### Volume per atom and density of crystals that contain iodine

The following table holds 13 crystals that contain iodine. For each of them the volume per atom and density were calculated with PET-OMat-S, and the program used was UPET.

```
crystal               volume per atom (Å³)  density (g/cm³)
MgHf4ZnI2N6 (I4/mmm)                 15.16             8.93
MgVPI (P4/mmm)                       21.49             4.50
Cu2ICl (P-4m2)                       23.70             5.07
AuTeI (P2_1/c)                       37.09             6.74
Tl2GeI3Cl3 (R3m)                     37.20             4.80
Cs2MnPtI6 (P-3m1)                    41.38             5.13
NaGeI3 (P2_1/m)                      41.81             3.78
AcI3 (P6_3/m)                        43.37             5.82
Cs2LiSbI4Br2 (Pm)                    45.37             3.89
RbI (CsCl type)                      45.39             3.88
CsSnI2Br (P4/mmm)                    46.93             4.14
RbI (rock salt)                      52.58             3.35
CsBaI3 (Pnma)                        52.68             4.10
```

The volume per atom is largest for CsBaI3, at 52.68 Å³, and smallest for MgHf4ZnI2N6, at 15.16 Å³. The volume per atom and the density tend to move in opposite directions: crystals with a larger volume per atom usually have a lower density. AcI3 and MgVPI go against the tendency. Although the volume per atom of AcI3 is larger (43.37 Å³ versus 21.49 Å³), its density is higher than that of MgVPI (5.82 g/cm³ versus 4.50 g/cm³). Of the crystals in the table, 4 contain caesium. Their mean volume per atom is 46.59 Å³, while that of the others is 35.31 Å³.